# Data brief: change in volume per atom, density of states near the Fermi level and distance to the site's neighbours of point defects in crystals that contain silicon

The change in volume per atom, density of states near the Fermi level and distance to the site's neighbours of 10 point defects in crystals that contain silicon were computed at the PBEsol level with the unnamed code. The table below gives the results.

```
crystal,crystal structure,defect,change in volume (%),DOS within 0.4 eV of the Fermi level (states/eV per atom),mean distance to neighbours (Å)
SiSn,R3m,"Bi-doped, cell of 32 atoms",0.725,0.186,2.8687
HfTiSi2,Pmn2_1,12.5% Zr,0.250,0.348,2.7344
Pt8Si5Ge3,Cm,20% As,1.994,0.305,2.6831
NiPdSi2,Pmn2_1,"Ag-doped, cell of 32 atoms",0.843,0.298,2.6111
Co3Ru2Si5,P4/mmm,"Ni-doped, cell of 40 atoms",0.236,0.513,2.5839
AlCo2Si2,P-3m1,"Ga-doped, cell of 45 atoms",0.577,0.375,2.5817
Si6GeC3,Cm,"Al-doped, cell of 30 atoms",6.881,0.162,2.3323
TaSiC2,P3m1,"In-doped, cell of 32 atoms",2.659,0.206,2.1717
TaSi2C3,P3m1,"Sc-doped, cell of 48 atoms",0.372,0.176,2.1116
WSiC2,P3m1,25% Fe,-2.823,0.350,1.9379
```

The largest distance to the site's neighbours in the table belonged to Bi-doped SiSn (2.8687 Å), the smallest to WSiC2 with 25% Fe (1.9379 Å). Across the entries, the change in volume per atom and the distance to the site's neighbours varied without a clear pattern between them. The 4 crystals that contain carbon had a mean distance to the site's neighbours of 2.1384 Å. The others had a mean of 2.6772 Å.